**Table of lattice parameter a and elastic constant C12, crystals of space group Im-3m that contain platinum**

This entry records calculated lattice parameter a and elastic constant C12 for 8 crystals of space group Im-3m that contain platinum. All values were obtained with PET-OMat-S as implemented in UPET.

| crystal | a (Å) | C12 (GPa) |
|---|---|---|
| Zr4Pt7Ge6 | 8.3733 | 137.05 |
| Hf4Pt7Ge6 | 8.3381 | 150.44 |
| PtRu7 | 6.1436 | 353.40 |
| Ag4Pt | 6.1170 | 69.50 |
| Co3NiPt4 | 6.0024 | 232.06 |
| Al3Ni4Pt | 5.8330 | 180.44 |
| Fe4Co3Pt | 5.8168 | 157.64 |
| Li4Pt | 5.8110 | 21.79 |

Comparing the lattice parameter a with the elastic constant C12 across the table reveals no clear pattern. Fe4Co3Pt and Li4Pt have nearly the same lattice parameter a (5.8168 Å and 5.8110 Å) but clearly different values of the elastic constant C12 (157.64 GPa and 21.79 GPa). Of the crystals in the table, Zr4Pt7Ge6 has the largest lattice parameter a (8.3733 Å) and Li4Pt the smallest (5.8110 Å).